Densities of states near the Fermi level across crystals of space group Pmn2_1

Here are 12 crystals of space group Pmn2_1. We calculated their densities of states near the Fermi level with rSCAN, using VASP 6.6.1. Before these runs, the structures had already been relaxed, using PBEsol. Everything is calculated except the mean atomic mass. That one you read off the formula.

| crystal | DOS within 0.2 eV of the Fermi level (states/eV per atom) | mean atomic mass (u) |
|---|---|---|
| Si2GeC | 0.11 | 35.20 |
| FeCuSi2 | 0.18 | 43.89 |
| NiCuSi2 | 0.38 | 44.60 |
| CoCuSi2 | 0.34 | 44.66 |
| ZnCuSi2 | 0.34 | 46.27 |
| NiPdSi2 | 0.23 | 55.32 |
| SnGeSiC | 0.27 | 57.86 |
| CoPdGe2 | 0.35 | 77.65 |
| NbTeO | 0.61 | 78.83 |
| NiPdSn2 | 0.26 | 100.63 |
| PdPtGe2 | 0.26 | 111.69 |
| PdPtSn2 | 0.23 | 134.73 |

Compare the density of states near the Fermi level with the mean atomic mass. There's no clear pattern in this table. Which crystal has the highest density of states near the Fermi level? That's NbTeO, at 0.61 states/eV per atom. The lowest belongs to Si2GeC, at 0.11 states/eV per atom.